# Mean nearest-neighbour distance and surface energy for films with (100) faces

This table gives the mean nearest-neighbour distance and surface energy of 7 films with (100) faces. Every value was computed with PET-OMat-S using UPET 0.3.1.

```
crystal        crystal structure    film  mean nearest-neighbour distance (Å)  surface energy (J/m²)
Al4CuRu(100)                I422  12.0 Å                                 2.52                    1.6
VO2(100)                P4_2/mnm   4.6 Å                                 1.84                    1.0
WSiGe(100)                  I4mm   8.1 Å                                 2.60                    2.2
CeCo2Si2(100)             I4/mmm   3.9 Å                                 2.27                    1.6
TiO2(100)                 rutile   9.2 Å                                 1.85                    0.6
CoCu(100)                   C2/m   8.1 Å                                 2.42                    1.8
SiO2(100)                 rutile   8.5 Å                                 1.74                    1.0
```

Values of surface energy range from 0.6 J/m² for TiO2(100) up to 2.2 J/m² for WSiGe(100). Across the table, surface energy mostly increases along with mean nearest-neighbour distance, so a larger mean nearest-neighbour distance tends to mean a higher surface energy. For TiO2(100) (mean nearest-neighbour distance 1.85 Å, surface energy 0.6 J/m²) and SiO2(100) (mean nearest-neighbour distance 1.74 Å, surface energy 1.0 J/m²), the tendency fails: the larger mean nearest-neighbour distance belongs to TiO2(100), yet its surface energy is lower. The 3 crystals that contain oxygen have a mean surface energy of 0.9 J/m², the others one of 1.8 J/m².